GPAW calculations with PBE0@PBE provided the ionisation energy and minimum direct gap of the 14 films that contain nitrogen in the table. Before these calculations, the structures had been relaxed with PBE.

```
crystal,crystal structure,film,ionisation energy (eV),minimum direct gap (eV)
GaInN2(110),I-42d,3.4 Å,6.7,3.3
BN(110),zinc blende,9.0 Å,8.0,4.9
Si2CN4(100),Aea2,13.8 Å,7.8,5.9
Al2GaB3P3N3(10-10),P31m,9.6 Å,5.9,3.0
AlB2N3(100),I-4m2,4.1 Å,6.6,2.1
Al5GaN6(10-10),P31m,9.4 Å,7.1,4.7
InAlN2(11-20),P3m1,10.0 Å,6.4,2.6
Al2GaInN4(010),Cm,8.1 Å,6.7,3.2
GaN(110),zinc blende,9.6 Å,7.0,3.3
Al3PN2(110),Cmc2_1,5.0 Å,6.8,3.6
AlGaIn2N4(11-20),P3m1,5.1 Å,6.4,2.3
Ta3N5(001),Cmcm,15.5 Å,5.8,3.2
CsLaNF(11-20),R3m,5.8 Å,2.9,2.1
Si2GeN4(010),P2_1/m,4.5 Å,7.2,2.6
```

Where the minimum direct gap is larger, the ionisation energy is mostly higher too. GaInN2(110) and Si2GeN4(010) are one exception. GaInN2(110) has the larger minimum direct gap of the two, 3.3 eV compared with 2.6 eV, while its ionisation energy, 6.7 eV, is lower than that of Si2GeN4(010), 7.2 eV. The ionisation energy ranges from 2.9 eV for CsLaNF(11-20) to 8.0 eV for BN(110).